# Substitution energy, change in volume per atom and distance to the site's neighbours of gallium-doped crystals

Calculations with PBE, run in GPAW, provide the substitution energy, change in volume per atom and distance to the site's neighbours of the 15 gallium-doped crystals listed below.

| crystal | crystal structure | defect | substitution energy (eV) | change in volume (%) | mean distance to neighbours (Å) |
|---|---|---|---|---|---|
| Si3Ge4Sn | Amm2 | Ga-doped, −2% biaxial strain in the (001) plane, cell of 32 atoms | -0.34 | -0.6 | 2.44 |
| Si2Ge5Sn | P3m1 | Ga-doped, cell of 32 atoms | -0.17 | -1.6 | 2.45 |
| V3Al | Pm-3n | Ga-doped, cell of 32 atoms | -0.14 | -0.1 | 2.70 |
| Ge7Sn | Pmm2 | Ga-doped, cell of 32 atoms | -0.08 | -1.4 | 2.49 |
| SiGe | zinc blende | Ga-doped, cell of 32 atoms | 0.14 | 0.5 | 2.46 |
| Al2Cu | I4/mcm | Ga-doped, cell of 24 atoms | 0.16 | 0.3 | 2.96 |
| SiGe4C | P3m1 | Ga-doped, cell of 24 atoms | 0.17 | -0.3 | 2.41 |
| Si3Ge | P3m1 | Ga-doped, cell of 36 atoms | 0.32 | 0.1 | 2.42 |
| W4Si7Ge | Amm2 | Ga-doped, cell of 24 atoms | 0.45 | 0.8 | 2.68 |
| Co3RhSi4 | R3 | Ga-doped, cell of 32 atoms | 0.50 | 0.8 | 2.65 |
| ZnCdTeSe | P3m1 | Ga-doped, cell of 32 atoms | 0.85 | 1.4 | 2.68 |
| ZnCdSeS | R3m | Ga-doped, cell of 28 atoms | 0.94 | 1.6 | 2.55 |
| CdTe | zinc blende | Ga-doped, cell of 32 atoms | 0.95 | 0.2 | 2.82 |
| Cr3Si | Pm-3n | Ga-doped, cell of 32 atoms | 1.22 | 0.7 | 2.56 |
| Zn2SeS | P6_3mc | Ga-doped, cell of 32 atoms | 1.35 | 1.5 | 2.53 |

- Of all the entries, Ga-doped ZnCdSeS shows the largest change in volume per atom (1.6 %) and Ga-doped Si2Ge5Sn the smallest (-1.6 %).
- As a rule, those crystals whose change in volume per atom is larger also have a substitution energy that is higher.
- Not every pair follows the trend. Ga-doped W4Si7Ge, whose change in volume per atom is larger than that of Ga-doped CdTe (0.8 % versus 0.2 %), has a substitution energy of 0.45 eV, which is lower than the 0.95 eV found for Ga-doped CdTe.
- Ga-doped SiGe and Ga-doped Si3Ge also run against the tendency: the change in volume per atom is larger for Ga-doped SiGe, at 0.5 % compared with 0.1 %, while the substitution energy of Ga-doped SiGe, 0.14 eV, is lower than that of Ga-doped Si3Ge, 0.32 eV.